### Table of mean nearest-neighbour distance and surface energy for films that contain antimony

This entry gives mean nearest-neighbour distance and surface energy for 14 films that contain antimony. The values come from PET-MAD-S 1.6 calculations in UPET.

```
crystal            crystal structure    film  mean nearest-neighbour distance (Å)  surface energy (J/m²)
GaIn2Sb2As(010)                 Imm2   8.6 Å                               2.7792                  0.386
GaSb(10-10)                 wurtzite  14.9 Å                               2.6343                  0.486
AlSb(11-20)                 wurtzite  13.1 Å                               2.6525                  0.603
Al2GaSb2As(100)                 Imm2   6.4 Å                               2.5155                  0.664
Mg2Sb3(11-20)                  P-3m1   7.2 Å                               2.8536                  0.390
Ga2SbAs(11-20)                   R3m  10.6 Å                               2.4954                  0.566
YPtSb(110)              half-Heusler   4.6 Å                               2.6983                  1.157
Ga2InSb2As(11-20)               P3m1   4.3 Å                               2.5532                  0.399
Al2GaSb3(11-20)                 P3m1   4.3 Å                               2.6129                  0.533
Sn2Sb2Te5(010)                    Cm   6.2 Å                               2.8527                  0.111
In2BSb3(100)                    Imm2   8.4 Å                               2.4550                  0.425
InAu3Sb2(100)                 I4/mmm   7.9 Å                               2.7560                  0.572
InSb(10-10)                 wurtzite  16.2 Å                               2.8087                  0.396
LaSbTe(100)                   P4/nmm   6.5 Å                               3.1574                  0.951
```

Sorting by surface energy does not put the mean nearest-neighbour distance in any clear order.